# The formation energy and maximum zone-centre phonon frequency without LO shift of crystals that contain tungsten

This table collects calculated formation energy and maximum zone-centre phonon frequency without LO shift for 11 crystals that contain tungsten. The calculations were carried out in UPET 0.3.1 with PET-OMat-S. The mean atomic mass in the table is not a calculated result, as it follows directly from the chemical formula.

| crystal | mean atomic mass (u) | formation energy (eV/atom) | max. phonon at Γ, no LO shift (cm⁻¹) |
|---|---|---|---|
| Ti3W3C5 (Cm) | 68.65 | -0.520 | 727.1 |
| TaVWC2 (R3m) | 87.95 | -0.412 | 675.1 |
| HfW2N3 (P2/m) | 98.03 | -0.478 | 620.0 |
| CrWN (P4/nmm) | 83.28 | -0.183 | 548.3 |
| TaW4N5 (P-6m2) | 98.63 | -0.397 | 474.2 |
| PtWSi (Pnma) | 135.67 | -0.282 | 426.2 |
| TaCr2WP4 (Amm2) | 74.08 | -0.523 | 416.4 |
| AlPtW6 (P-4m2) | 165.64 | -0.014 | 334.4 |
| Ni4WMo (C2/m) | 85.76 | -0.088 | 269.6 |
| TaW4 (C2/m) | 183.26 | -0.064 | 201.2 |
| CuW (CsCl type) | 123.69 | 0.615 | 196.1 |

- There is a general tendency for the maximum zone-centre phonon frequency without LO shift to be lower where the formation energy is higher.
- TaVWC2 goes against this. Its formation energy is higher than that of TaCr2WP4 (-0.412 eV/atom against -0.523 eV/atom), yet its maximum zone-centre phonon frequency without LO shift is higher (675.1 cm⁻¹ against 416.4 cm⁻¹).
- Ti3W3C5 and TaCr2WP4 have almost the same formation energy (-0.520 eV/atom and -0.523 eV/atom), but their maximum zone-centre phonon frequency without LO shift differs clearly, at 727.1 cm⁻¹ and 416.4 cm⁻¹.